Using GPAW with LDA, the minimum direct gaps were calculated for 9 crystals that contain bromine. The table below shows what came out. These calculations did not relax the structures themselves. The structures had already been relaxed with r2SCAN+D3(BJ). Unlike the other columns, the mean atomic mass needs no calculation of this kind. We can work it out from the formula alone.

| crystal | minimum direct gap (eV) | mean atomic mass (u) |
|---|---|---|
| BeBrCl (Ima2) | 5.543 | 41 |
| Be4I5Br3 (P1) | 4.604 | 76 |
| Mg4I5Br3 (Cm) | 3.448 | 81 |
| Cd3Br4Cl2 (P-1) | 2.888 | 81 |
| SrPbBr4 (P4/nmm) | 2.685 | 102 |
| ZrPbBr6 (P312) | 2.559 | 97 |
| HgBr (I4/mmm) | 2.494 | 140 |
| SnBr4 (P2_1/c) | 2.287 | 88 |
| NbBr4 (C2/m) | 0.766 | 83 |

The minimum direct gap spans a range from 0.766 eV for NbBr4 up to 5.543 eV for BeBrCl. These are the smallest and largest values in the table. There is a tendency in the table: where the mean atomic mass is higher, the minimum direct gap is usually smaller. It is a tendency, not a strict law, so some crystals may not follow it. One exception is given by SrPbBr4 and NbBr4, with values of mean atomic mass of 102 u and 83 u and values of minimum direct gap of 2.685 eV and 0.766 eV. Here the crystal with the higher mean atomic mass, SrPbBr4, has the larger minimum direct gap.